For 14 crystals that contain sulfur, the minimum direct gaps were calculated with PBE in FLEUR MaX-R8.1 and are given in the table. The geometries used here come from an earlier relaxation with PBEsol. The mean atomic mass follows from the chemical formula alone.

```
crystal,structure,mean atomic mass (u),minimum direct gap (eV)
MgS,wurtzite,28.2,3.5
MgZnS2,R3m,38.5,2.5
ZnS,R3m,48.7,2.3
K2SnAs2S6,P-3,49.0,1.7
ScCuS2,P3m1,43.2,1.5
Ag6HS2Cl,C2,74.8,1.4
RuS2,Pnnm,55.1,1.4
Mg2ZnCdS4,C2/m,44.3,1.3
LaCuS2,P2_1/c,66.6,1.3
SnS2,Fd-3m,60.9,1.3
FeAsS,P2_1/c,54.3,1.0
Zn6Cd2Se3S5,P3m1,63.4,0.9
SnS,Pnma,75.4,0.9
Cu2S,R-3m,53.1,0.8
```

The values of minimum direct gap span from 3.5 eV for MgS down to 0.8 eV for Cu2S. A higher mean atomic mass mostly goes with a smaller minimum direct gap in this table.

Ag6HS2Cl has a higher mean atomic mass than Cu2S, 74.8 u against 53.1 u. Its minimum direct gap is nevertheless larger, 1.4 eV against 0.8 eV. Crystals that contain magnesium, 3 in number, have a mean minimum direct gap of 2.4 eV, while the rest average 1.3 eV.